For 16 crystals of space group R-3m, the bulk modulus, density, Poisson's ratio and Young's modulus were computed at the rev-vdW-DF2 level with CP2K 2026.2. The values are given in the table.

| crystal | bulk modulus (GPa) | density (g/cm³) | Poisson's ratio | Young's modulus (GPa) |
|---|---|---|---|---|
| CsSr4 | 8.6 | 2.7 | 0.2568 | 12.6 |
| CdI2 | 16.8 | 5.4 | 0.2801 | 22.2 |
| CdBr2 | 20.2 | 5.1 | 0.2919 | 25.3 |
| CdCl2 | 21.7 | 4.0 | 0.2921 | 27.1 |
| Ga2Te2Se | 40.7 | 6.1 | 0.3661 | 32.7 |
| Hf3TiTe8 | 29.0 | 7.2 | 0.2845 | 37.5 |
| GeSe | 30.1 | 5.1 | 0.2364 | 47.7 |
| Sc2Te2Se | 32.1 | 5.1 | 0.2376 | 50.6 |
| MgAl | 47.1 | 2.1 | 0.2844 | 60.9 |
| Ge2SeS | 59.9 | 4.9 | 0.1983 | 108.5 |
| CaHfAs2 | 74.9 | 6.7 | 0.2238 | 124.2 |
| YAlN2 | 185.9 | 5.2 | 0.2958 | 227.8 |
| ScGaN2 | 204.3 | 5.6 | 0.2943 | 252.2 |
| SrZrN2 | 153.6 | 5.8 | 0.2054 | 271.5 |
| SrHfN2 | 159.3 | 8.5 | 0.1991 | 287.6 |
| ZrTaC2 | 283.4 | 10.4 | 0.2072 | 497.8 |

In general, a higher Young's modulus went together with a higher bulk modulus, although not in every case. One deviation concerned GeSe and Ga2Te2Se. Although GeSe had the higher Young's modulus, with 47.7 GPa against 32.7 GPa, its bulk modulus (30.1 GPa) was lower than that of Ga2Te2Se (40.7 GPa).